### Elastic constant C11, mean nearest-neighbour distance and elastic constant C12 of crystals that contain tantalum

Using SevenNet 0.13.0 with SevenNet-0, we computed the elastic constant C11, mean nearest-neighbour distance and elastic constant C12 of 10 crystals that contain tantalum. The table gives the values.

```
crystal           C11 (GPa)  mean nearest-neighbour distance (Å)  C12 (GPa)
Ta3Sb (Pm-3n)           327                                 2.73      164.6
ScTaMnCo (P4mm)         237                                 2.63      159.5
Li2TaNbS6 (R3)           60                                 2.35       30.5
Ta3V7Ge6 (P-62m)        277                                 2.53      149.9
Ta5NbN6 (P-6)           353                                 2.10      254.2
Ta3W2N5 (P-6m2)         468                                 2.20      248.0
TaCu2Rh (P4/mmm)        199                                 2.69      154.8
Na2TaNbO6 (R-3)         231                                 2.09       79.4
Ta5RuW4 (P4/mmm)        304                                 2.79      226.5
TaCo2Ir (P4/mmm)        337                                 2.63      232.5
```

Of the crystals in the table, Ta5RuW4 had the largest mean nearest-neighbour distance (2.79 Å) and Na2TaNbO6 the smallest mean nearest-neighbour distance (2.09 Å). In this table, the elastic constant C12 and the mean nearest-neighbour distance showed no clear relation to each other. Some of these crystals exist only on paper, and calculations of this kind do not tell whether they can be made.